Calculated band gaps of crystals of three elements

Listed below are 10 crystals of three elements with their band gaps, calculated in CP2K at the LDA level. The crystal structures were relaxed beforehand with r2SCAN. The mean atomic mass is taken from the formula, not calculated. As a rule, LDA yields band gaps smaller than those measured.

| crystal | structure | mean atomic mass (u) | band gap (eV) |
|---|---|---|---|
| V5SiB2 | I4/mcm | 38 | 0.00 |
| Zr4GeSb7 | Pm | 107 | 0.00 |
| Co2Ni3Si10 | Immm | 38 | 0.00 |
| Sc2CO | R-3m | 29 | 0.00 |
| Si2GeC | Cmm2 | 35 | 0.00 |
| Sc7AlN8 | Fmm2 | 28 | 0.48 |
| AlBiO3 | cubic perovskite | 57 | 1.27 |
| MgZn4O5 | R-3m | 37 | 1.29 |
| Mg2SnO4 | Pbam | 33 | 2.80 |
| Na3BrCl2 | I4/mmm | 37 | 4.38 |

No consistent trend connects the band gap with the mean atomic mass here. The 3 crystals that contain silicon have a mean band gap of 0.00 eV, the others a mean of 1.46 eV.